**Change in volume per atom and distance to the site's neighbours for a set of point defects in crystals that contain silicon**

Listed below are the change in volume per atom and distance to the site's neighbours of 11 point defects in crystals that contain silicon, as calculated with SevenNet-l3i5 in SevenNet 0.13.0.

```
crystal      crystal structure                                                                defect  change in volume (%)  mean distance to neighbours (Å)
Si7Sn5                      Cm                                                              4.76% As                  0.49                             2.69
Ta2W3Si8Ge2               Fmm2                                                              16.7% Ga                 -0.12                             2.69
Pd2Si                    P-62m                                                              16.7% Ge                  1.21                             2.67
WSi2                    P6_222                                                              5.56% As                  1.02                             2.67
PtSi                      Pnma                                                              12.5% Al                  0.22                             2.67
Si7Ge                     R-3m  As-doped, +0.8% biaxial strain in the (0001) plane, cell of 32 atoms                 -0.35                             2.65
SiGe                      P3m1                                            In-doped, cell of 32 atoms                  2.16                             2.60
Si3Ge                     P3m1                                                              2.78% Ga                  0.54                             2.43
SiSn3O8                    R-3                                             F-doped, cell of 24 atoms                  7.25                             2.22
Si5SnN8                     Pm                                            In-doped, cell of 28 atoms                  5.91                             2.09
SiO2                     I-4m2                                                                20% Ag                 15.06                             2.03
```

On the whole, distance to the site's neighbours and change in volume per atom move in opposite directions: where the distance to the site's neighbours is larger, the change in volume per atom tends to be smaller. For Si7Sn5 with 4.76% As and As-doped Si7Ge the tendency is reversed: distance to the site's neighbours 2.69 Å against 2.65 Å, change in volume per atom 0.49 % against -0.35 %, so Si7Sn5 with 4.76% As has the larger distance to the site's neighbours but the larger change in volume per atom.